6 films with (100) faces, each with its electron affinity and band gap. The numbers come from my HSE06@PBE calculations in GPAW. The geometries come from an earlier PBEsol relaxation.

| crystal | crystal structure | film | electron affinity (eV) | band gap (eV) |
|---|---|---|---|---|
| Nb2O5(100) | C2/m | 6.4 Å | 3.1 | 3.91 |
| Si2Ge3Sn(100) | I-4m2 | 8.1 Å, H-capped | 3.2 | 1.49 |
| SrBrF(100) | P4/nmm | 8.4 Å | 1.4 | 5.45 |
| ZrHfO4(100) | Pmmn | 7.1 Å | 1.6 | 5.41 |
| Ga3AsP2(100) | I-4m2 | 3.9 Å | 3.2 | 2.49 |
| GeO2(100) | Pbcn | 4.3 Å | 5.8 | 3.72 |

The electron affinity ranges from 1.4 eV for SrBrF(100) to 5.8 eV for GeO2(100). Where the electron affinity is larger, the band gap is mostly smaller. One exception: GeO2(100) has a larger electron affinity than Si2Ge3Sn(100), 5.8 eV against 3.2 eV, but its band gap is larger, 3.72 eV against 1.49 eV.